For 15 crystals that contain gallium, the effective electron mass and effective hole mass were calculated with PBE+D4. The calculations were performed with CP2K, and the results are collected in the table. Prior to these calculations, all structures had been relaxed with PBEsol.

| crystal | electron mass (mₑ) | hole mass (mₑ) |
|---|---|---|
| Al2Ga3Sb5 (R3m) | 0.035 | 0.076 |
| Al2Ga3As5 (R3m) | 0.058 | 0.135 |
| AlGa3In8P12 (P1) | 0.081 | 0.168 |
| AlGaIn4P6 (P1) | 0.094 | 0.188 |
| Al3GaIn8P12 (P1) | 0.104 | 0.201 |
| ZnGa2Te4 (I-4) | 0.199 | 0.207 |
| Al2Ga3P5 (R3m) | 0.372 | 0.264 |
| AlGa5P4N2 (Cm) | 0.120 | 0.272 |
| GaBP2 (P3m1) | 0.325 | 0.320 |
| ZnGa2S4 (I-4) | 0.225 | 0.448 |
| AlGa2N3 (P6_3mc) | 0.216 | 0.575 |
| MgAlGaO4 (Imma) | 0.326 | 1.647 |
| Ga3InC6N12 (R3) | 0.943 | 1.787 |
| GaInC3N6 (R3c) | 0.931 | 1.922 |
| BaAlGaO3F2 (P-62c) | 0.410 | 1.936 |

Of the crystals listed, Ga3InC6N12 has the largest effective electron mass (0.943 mₑ) and Al2Ga3Sb5 the smallest effective electron mass (0.035 mₑ). In general, a larger effective electron mass is accompanied by a larger effective hole mass. One deviation from the trend is found when Al2Ga3P5 is compared with AlGa2N3: with a larger effective electron mass (0.372 mₑ against 0.216 mₑ), Al2Ga3P5 nevertheless has an effective hole mass that is smaller (0.264 mₑ against 0.575 mₑ). The tendency is also not followed by Ga3InC6N12 and BaAlGaO3F2. A larger effective electron mass is computed for Ga3InC6N12 (0.943 mₑ) than for BaAlGaO3F2 (0.410 mₑ), whereas the effective hole mass of Ga3InC6N12, 1.787 mₑ, is smaller than that of BaAlGaO3F2, 1.936 mₑ.